The table lists the density of states near the Fermi level and Fermi velocity of 7 crystals that contain carbon, which I calculated with WC in FLEUR MaX-R8.1. Before these calculations, the structures were relaxed with PBEsol. Only the mean atomic mass is not a calculated quantity here, since it follows from the formula.

\begin{tabular}{lrrrr}
\hline
crystal & structure & DOS within 0.2 eV of the Fermi level (states/eV per atom) & mean Fermi velocity (×10⁵ m/s) & mean atomic mass (u) \\
\hline
In2CO & P3m1 & 0.191 & 4.27 & 64.4 \\
ZrTaC2 & P-6m2 & 0.703 & 3.17 & 74.0 \\
ZrHfCO & P3m1 & 0.241 & 4.19 & 74.4 \\
TiWC2 & P-6m2 & 0.668 & 2.66 & 63.9 \\
VWC2 & P-6m2 & 0.663 & 2.70 & 64.7 \\
SnC & rock salt & 0.426 & 6.61 & 65.4 \\
TiCrSiC & R3m & 0.964 & 2.33 & 35.0 \\
\hline
\end{tabular}

As a tendency, the crystals whose density of states near the Fermi level is higher have a lower Fermi velocity. Compared with TiWC2, ZrTaC2 has a higher density of states near the Fermi level (0.703 states/eV per atom against 0.668 states/eV per atom) and still a Fermi velocity that is higher (3.17 ×10⁵ m/s against 2.66 ×10⁵ m/s).